# Crystals with the wurtzite structure and their band gaps

Here we collect the band gaps of 11 crystals with the wurtzite structure. The values come from calculations with r2SCAN, run in VASP 6.6.1. The crystal structures had been relaxed with PBEsol before these calculations. The mean atomic mass is not a calculated result. It follows from the formula.

| crystal | band gap (eV) | mean atomic mass (u) |
|---|---|---|
| BN | 5.7 | 12.4 |
| AlN | 4.8 | 20.5 |
| AlP | 2.3 | 29.0 |
| AlAs | 2.1 | 51.0 |
| GaP | 1.8 | 50.3 |
| AlSb | 1.4 | 74.4 |
| GeSn | 0.0 | 95.7 |
| CuO | 0.0 | 39.8 |
| MnN | 0.0 | 34.5 |
| HgTe | 0.0 | 164.1 |
| PtSi | 0.0 | 111.6 |

Along AlN 4.8 eV, AlP 2.3 eV, AlAs 2.1 eV, AlSb 1.4 eV, only one element is replaced, each time by the next one down its group. Each step lowers the band gap. Crystals with a larger band gap mostly have a lower mean atomic mass. An exception is AlAs. Its band gap of 2.1 eV is larger than the 0.0 eV of MnN. Its mean atomic mass of 51.0 u is higher than the 34.5 u of MnN. This is not the only exception. For AlSb and CuO, the band gap is 1.4 eV and 0.0 eV, so AlSb has the larger band gap. The mean atomic mass is 74.4 u for AlSb and 39.8 u for CuO, so the mean atomic mass of AlSb is higher. The mean band gap is 3.5 eV for the 3 crystals that contain nitrogen. It is 0.9 eV for the remaining ones.